Computed values of change in volume per atom, density of states near the Fermi level and distance to the site's neighbours for point defects in crystals that contain tantalum

The following table holds calculated change in volume per atom, density of states near the Fermi level and distance to the site's neighbours for 10 point defects in crystals that contain tantalum. The calculations used rVV10 and were run in the unnamed plane-wave code.

```
crystal        crystal structure                      defect  change in volume (%)  DOS within 0.4 eV of the Fermi level (states/eV per atom)  mean distance to neighbours (Å)
TaSe2                      P-6m2   P-doped, cell of 36 atoms                -0.466                                                      0.688                            2.472
TaS2                         R3m                      25% Nb                -0.047                                                      0.556                            2.506
TaW3Te4Se4                  P3m1  Br-doped, cell of 36 atoms                -0.894                                                      0.409                            2.685
Ta2W2TeS7                   P3m1  Bi-doped, cell of 36 atoms                 0.956                                                      0.358                            3.170
Ta2MoTe2Se4                 P3m1  Sb-doped, cell of 36 atoms                -0.388                                                      0.640                            2.820
Ta2W2Te3Se2S3               P3m1                      25% Bi                 2.938                                                      0.475                            3.142
Hf4TaTe4S6                 P-3m1   I-doped, cell of 60 atoms                 0.068                                                      0.388                            2.967
TaWMoS6                     P3m1   N-doped, cell of 36 atoms                -0.815                                                      0.283                            2.035
TaNbPdSe6                     Cm   P-doped, cell of 45 atoms                -0.141                                                      0.255                            2.544
TaMnTe2Se2                 P-6m2  Mg-doped, cell of 24 atoms                 1.737                                                      0.637                            2.861
```

The largest change in volume per atom in the table belongs to Ta2W2Te3Se2S3 with 25% Bi, the smallest change in volume per atom to Br-doped TaW3Te4Se4. On the whole, a larger distance to the site's neighbours goes with a larger change in volume per atom.

Br-doped TaW3Te4Se4 and P-doped TaSe2 depart from this pattern. The distance to the site's neighbours is larger for Br-doped TaW3Te4Se4 (2.685 Å) than for P-doped TaSe2 (2.472 Å), yet the change in volume per atom of Br-doped TaW3Te4Se4, at -0.894 %, is smaller than the -0.466 % found for P-doped TaSe2. A nearly equal distance to the site's neighbours, 2.820 Å for Sb-doped Ta2MoTe2Se4 and 2.861 Å for Mg-doped TaMnTe2Se2, does not mean a similar change in volume per atom. The values are -0.388 % and 1.737 %. Among the crystals, 6 contain tellurium. Their changes in volume per atom average 0.736 %, those of the others -0.367 %.